This table holds the density of states near the Fermi level and Fermi velocity for 17 crystals of four elements. None of it is measured: the numbers were computed with LDA, using FLEUR. The crystal structures were relaxed beforehand with PBEsol, not with the method used for these values.

| crystal | DOS within 0.2 eV of the Fermi level (states/eV per atom) | mean Fermi velocity (×10⁵ m/s) |
|---|---|---|
| LiZnPtSn (F-43m) | 0.2 | 10.2 |
| InCuAuSb (P3m1) | 0.3 | 10.0 |
| AlCuWMo (F-43m) | 0.6 | 5.1 |
| CuAgIrRu (P3m1) | 0.8 | 4.7 |
| CuAgIrRu (P4mm) | 0.6 | 4.4 |
| TiVCN (R3m) | 0.4 | 4.4 |
| HfGeSnC (R3m) | 0.5 | 4.1 |
| TiTaAlRu (Pmmm) | 0.9 | 3.9 |
| TaAlCoNi (P4mm) | 0.6 | 3.6 |
| TiAlCuPt (P4mm) | 0.7 | 3.5 |
| TaWSiC (P3m1) | 0.6 | 3.3 |
| TiAlCuRh (P4mm) | 0.8 | 3.2 |
| TiTaCoRu (Pmmm) | 1.0 | 3.0 |
| AlCuIrRu (P4mm) | 0.9 | 2.7 |
| CrFeNiCu (P4mm) | 1.0 | 2.5 |
| CoNiIrMo (Pmmm) | 1.1 | 2.4 |
| CoPdSeO (R3m) | 0.7 | 2.0 |

The density of states near the Fermi level and the Fermi velocity mostly move in opposite directions here, with a few crystals out of step. An exception to watch for is CuAgIrRu (P3m1). Its density of states near the Fermi level of 0.8 states/eV per atom is above the 0.6 states/eV per atom of TaAlCoNi, and still its Fermi velocity (4.7 ×10⁵ m/s) is higher than that of TaAlCoNi (3.6 ×10⁵ m/s). No crystal in the table has a Fermi velocity above that of LiZnPtSn (10.2 ×10⁵ m/s) or below that of CoPdSeO (2.0 ×10⁵ m/s).

These results do not show whether all the crystals here can be made. Some of them exist only on paper.